# Crystals of two elements: volume per atom, density and formation energy

Each row is one of 10 crystals of two elements. The columns give volume per atom, density and formation energy. Every value was calculated with LDA+SOC, using VASP.

```
crystal   structure  volume per atom (Å³)  density (g/cm³)  formation energy (eV/atom)
PtRu        WC type                 14.01           17.552                      0.1303
RhRu        WC type                 13.16           12.870                      0.0275
CuSn2      fluorite                 21.21            7.854                      0.0007
AgSn2          R-3m                 24.07            7.941                     -0.0024
IrRu        WC type                 13.55           17.967                     -0.0305
AuSn2          R-3m                 23.98           10.027                     -0.1670
MgPd3    Cu3Au type                 14.48            9.849                     -0.4712
TiPd3    Cu3Au type                 14.12           10.795                     -0.6831
LaPd3    Cu3Au type                 17.41           10.923                     -0.7880
ScPd3    Cu3Au type                 14.91           10.140                     -0.8786
```

Knowing the formation energy of a crystal here says little about its volume per atom. PtRu has the highest formation energy in the table: 0.1303 eV/atom. ScPd3 has the lowest: -0.8786 eV/atom.